### The elastic constant C33 and volume per atom of crystals of space group R-3m from calculation

For 13 crystals of space group R-3m I computed the elastic constant C33 and volume per atom with PET-MAD-S 1.6. The calculations were carried out in UPET 0.3.1, and the table summarizes the results. The mean atomic mass follows from the formula and does not depend on the calculations.

| crystal | C33 (GPa) | mean atomic mass (u) | volume per atom (Å³) |
|---|---|---|---|
| ScZrH4 | 197.2 | 23.37 | 9.2 |
| Ti3Nb2N5 | 368.3 | 39.94 | 10.0 |
| Zr2HfTi2N5 | 378.6 | 52.67 | 11.0 |
| Hf2Mo3C5 | 421.0 | 70.49 | 11.1 |
| Sc6InN7 | 415.2 | 34.47 | 11.4 |
| Y4AlN5 | 343.7 | 45.26 | 13.4 |
| Zn4GaAgOs2 | 273.5 | 102.45 | 14.1 |
| CdAu4 | 148.8 | 180.06 | 18.2 |
| Ga2SbF | 89.2 | 70.05 | 18.3 |
| CuAgCl2 | 78.8 | 60.58 | 18.6 |
| Zn2AsI | 92.1 | 83.15 | 22.3 |
| CuBiCl4 | 33.0 | 69.05 | 24.0 |
| SrHgTe2 | 59.8 | 135.85 | 33.2 |

I find the highest elastic constant C33 for Hf2Mo3C5 (421.0 GPa) and the lowest elastic constant C33 for CuBiCl4 (33.0 GPa). I observe a general tendency for the volume per atom to be smaller in crystals whose elastic constant C33 is higher, with some exceptions. The trend breaks down for Sc6InN7 relative to ScZrH4. Its elastic constant C33 is higher, at 415.2 GPa against 197.2 GPa, but its volume per atom is larger, at 11.4 Å³ against 9.2 Å³. The 4 crystals that contain nitrogen have a mean elastic constant C33 of 376.4 GPa, compared with 154.8 GPa for the remaining ones.